Minimum optical phonon frequency, formation energy and shear modulus of crystals of space group Cm that contain carbon

The table lists the minimum optical phonon frequency, formation energy and shear modulus of 12 crystals of space group Cm that contain carbon, calculated with PET-OMat-S in UPET.

```
crystal,min. optical phonon at Γ (cm⁻¹),formation energy (eV/atom),shear modulus (GPa)
Zr2Hf3C4N,119.2,-1.184,170.26
Ta5VC2N4,130.3,-0.882,167.55
TiNb5C5,171.2,-0.652,143.41
TaNbC2,83.3,-0.585,169.98
Nb3CrC2,153.1,-0.322,88.06
Ta3Si3C5,98.3,0.147,119.49
Si2SnC3,110.9,0.207,130.67
Ge7C,61.6,0.274,47.99
Si8Ge5C3,54.6,0.294,56.39
Si5Ge4PbC2,69.3,0.316,54.19
Si3Pb2C5,78.5,0.554,113.92
Si2SnC5,178.0,0.620,97.67
```

In most cases, the crystals with the higher formation energy have the lower shear modulus. Si2SnC5 and Ge7C run against this tendency. Si2SnC5 has the higher formation energy of the two (0.620 eV/atom against 0.274 eV/atom), yet its shear modulus is higher (97.67 GPa against 47.99 GPa). Of all crystals listed, Zr2Hf3C4N has the highest shear modulus (170.26 GPa), while Ge7C has the lowest shear modulus (47.99 GPa). A mean shear modulus of 52.86 GPa is found for the 3 crystals that contain germanium, while the other crystals average 133.45 GPa.